Cadmium-doped crystals: maximum gap near the Fermi level and change in volume per atom

For 11 cadmium-doped crystals, the table gives the maximum gap near the Fermi level and change in volume per atom as calculated in VASP 6.6.1 at the PBEsol level.

| crystal | crystal structure | defect | max. gap near the Fermi level (eV) | change in volume (%) |
|---|---|---|---|---|
| LiZnN | half-Heusler | Cd-doped, cell of 48 atoms | 0.280 | 4.234 |
| MgZn3O4 | P3m1 | Cd-doped, cell of 32 atoms | 0.912 | 2.055 |
| Ga2HgTe4 | I-4 | Cd-doped, cell of 35 atoms | 0.685 | 0.379 |
| InP | zinc blende | Cd-doped, cell of 32 atoms | 0.575 | -0.261 |
| Al2Ga3InP6 | Pmm2 | Cd-doped, cell of 24 atoms | 1.111 | 1.455 |
| ScAlGaN3 | I4mm | Cd-doped, cell of 30 atoms | 0.785 | 2.505 |
| AlP | zinc blende | Cd-doped, cell of 32 atoms | 1.391 | 1.111 |
| Al2GaInSb4 | Amm2 | Cd-doped, cell of 32 atoms | 0.324 | 0.700 |
| MgZn2Se3 | P3m1 | Cd-doped, cell of 24 atoms | 1.369 | 1.984 |
| Cu2HgBr4 | I-42m | Cd-doped, cell of 35 atoms | 0.658 | -0.439 |
| AlIn4P5 | R3m | Cd-doped, cell of 30 atoms | 0.786 | -0.287 |

The change in volume per atom does not follow the maximum gap near the Fermi level in any clear way here. Cd-doped ScAlGaN3 and Cd-doped AlIn4P5 have nearly the same maximum gap near the Fermi level, 0.785 eV and 0.786 eV, but clearly different changes in volume per atom: 2.505 % and -0.287 %. Averaged over the 3 crystals that contain zinc, the change in volume per atom is 2.758 %. For the rest it is 0.645 %.